The table below lists maximum shift of a host atom, defect formation energy, outward shift of the neighbours and maximum gap near the Fermi level for 11 point defects in crystals that contain tellurium, all calculated with PBEsol in VASP 6.6.1.

```
crystal	crystal structure	defect	max. shift of a host atom (Å)	defect formation energy (eV)	mean outward shift of neighbours (Å)	max. gap near the Fermi level (eV)
SnPbTe2	P4/nmm	Pb vacancy, cell of 31 atoms	0.11	1.42	-0.02	0.2
AlInTeC	R3m	Al vacancy, cell of 27 atoms	0.38	3.04	0.38	0.3
Zn3HgTe2Se2	Pmm2	Zn vacancy (site 3 of 3), cell of 31 atoms	0.26	2.37	-0.17	0.4
Pb6Te2Se3S	Pm	S-on-Pb antisite (site 2 of 6), cell of 24 atoms	0.24	2.07	0.08	0.4
Bi4Te5Se	–	Te vacancy (site 1 of 3), sheet, cell of 19 atoms	0.35	1.46	-0.09	0.6
ScBiTe2Se	–	Bi vacancy, sheet, cell of 19 atoms	0.70	1.62	0.01	0.6
Zn6Te5Se	P3m1	Te vacancy (site 4 of 5), cell of 35 atoms	0.83	3.10	-0.44	0.7
ScBiTeO2	Fmm2	Bi-on-Sc antisite, −2% biaxial strain in the (110) plane, cell of 25 atoms	0.10	4.86	0.07	0.7
ZnCd4Te5	R3m	Te vacancy (site 2 of 5), cell of 29 atoms	0.83	2.46	-0.42	0.7
Zn6TeSe3S2	Pm	S vacancy (site 2 of 2), cell of 23 atoms	0.71	3.69	-0.06	0.9
Mg4TeSe3	P3m1	Se vacancy (site 2 of 3), cell of 31 atoms	0.52	3.94	-0.23	1.3
```

Of all entries, the Se vacancy in Mg4TeSe3 has the largest maximum gap near the Fermi level, at 1.3 eV, and the Pb vacancy in SnPbTe2 the smallest, at 0.2 eV. If you compare crystals two at a time, the one with the higher defect formation energy mostly also has the larger maximum gap near the Fermi level. Look at the Al vacancy in AlInTeC and the Te vacancy in Bi4Te5Se to see that the rule is not strict: the Al vacancy in AlInTeC has a higher defect formation energy (3.04 eV against 1.46 eV), but a smaller maximum gap near the Fermi level (0.3 eV against 0.6 eV). All defects here are neutral. Their energies refer to atoms exchanged with the pure elements.